Calculated maximum atomic spin moment and density of states near the Fermi level for point defects in crystals that contain palladium

We calculated the maximum atomic spin moment and density of states near the Fermi level of 7 point defects in crystals that contain palladium with WC. The calculations were run in SIESTA 5.4.2, and the results are collected in the table below. All structures were first relaxed with PBEsol. Only then were the listed properties calculated, with a different method.

```
crystal     crystal structure                                      defect  max. spin moment of an atom (μB)  DOS within 0.4 eV of the Fermi level (states/eV per atom)
MnFePdSi                F-43m                                    12.5% Pt                               3.3                                                      0.451
AlFeCu3Pd3              P-4m2                                    16.7% Ga                               3.2                                                      0.612
MnPd                CsCl type                  Pt-doped, cell of 32 atoms                               4.0                                                      0.616
Ni2Pd               CdI2 type                                      25% Co                               1.8                                                      1.431
FeCoNiPd                 Pmmm                                      25% Cu                               3.0                                                      0.746
MnPd2                    Pnma                  Co-doped, cell of 24 atoms                               4.0                                                      0.673
Co5Pd                      Cm  Co vacancy (site 4 of 5), cell of 35 atoms                               1.8                                                      0.972
```

Of the crystals listed, 3 contain manganese. Their mean maximum atomic spin moment is 3.8 μB, while that of the others is 2.5 μB. As a rule, crystals with a higher density of states near the Fermi level have a smaller maximum atomic spin moment, though the tendency is not strict. Compare Co-doped MnPd2 with AlFeCu3Pd3 with 16.7% Ga: the density of states near the Fermi level of Co-doped MnPd2 is higher (0.673 states/eV per atom against 0.612 states/eV per atom), while its maximum atomic spin moment is larger (4.0 μB against 3.2 μB). This runs against the tendency.